## Calculated outward shift of the neighbours, maximum shift of a host atom and gap between filled and empty levels of point defects in crystals that contain tin

The following values of outward shift of the neighbours, maximum shift of a host atom and gap between filled and empty levels were obtained from PBEsol calculations in GPAW for 6 point defects in crystals that contain tin.

```
crystal    crystal structure                                             defect  mean outward shift of neighbours (Å)  max. shift of a host atom (Å)  gap between filled and empty levels (eV)
Hf2SnS6                    –                Hf vacancy, sheet, cell of 26 atoms                                  0.33                            1.2                                     1.170
Si6Ge5Sn                P3m1  Ge-on-Si antisite (site 2 of 6), cell of 36 atoms                                  0.04                            0.0                                     0.118
Si3Ge4Sn3                 Cm  Ge-on-Sn antisite (site 2 of 3), cell of 30 atoms                                 −0.13                            0.1                                     0.073
BaSnF4                     –                Ba vacancy, sheet, cell of 23 atoms                                  0.38                            1.1                                     0.000
SiGe3Sn2                P3m1         Sn vacancy (site 2 of 4), cell of 35 atoms                                 −0.81                            2.7                                     0.000
SnSe2                      –                Sn vacancy, sheet, cell of 35 atoms                                 −0.27                            1.1                                     0.363
```

There is no clear tendency linking the gap between filled and empty levels to the outward shift of the neighbours here. The mean gap between filled and empty levels is 0.064 eV for the 3 crystals that contain germanium and 0.511 eV for the others.